# Crystals of space group F-43m compared by mean nearest-neighbour distance, density and formation energy

SevenNet calculations at the SevenNet-l3i5 level gave the mean nearest-neighbour distance, density and formation energy of the 11 crystals of space group F-43m listed here. Mean atomic masses are taken from the formula and were not calculated.

```
crystal     mean atomic mass (u)  mean nearest-neighbour distance (Å)  density (g/cm³)  formation energy (eV/atom)
NaLaHfTiO6                  48.4                               2.1395             6.26                      -3.088
BaSrHfNbO6                  59.2                               2.2373             6.89                      -3.028
SrZrTiSnO6                  44.1                               2.1627             5.45                      -2.697
InBSeF4                     40.1                               1.9011             4.41                      -1.940
AlMo4S8                     51.3                               2.3285             4.68                      -0.853
AlGa7N8                     39.2                               1.9480             5.61                      -0.625
LaCdCuPt                   127.5                               3.0162            10.02                      -0.525
LiAlCo4Se8                  64.4                               2.4067             5.68                      -0.445
TlIO4                       65.9                               2.0773             4.48                      -0.261
ZrCo4Mo                     70.5                               2.5216             9.06                      -0.163
AlCuWMo                     92.6                               2.6792            10.38                       0.129
```

Where the mean nearest-neighbour distance is larger, the mean atomic mass is mostly higher as well. One exception: AlMo4S8 has a larger mean nearest-neighbour distance than TlIO4 (2.3285 Å against 2.0773 Å), while its mean atomic mass is lower (51.3 u against 65.9 u).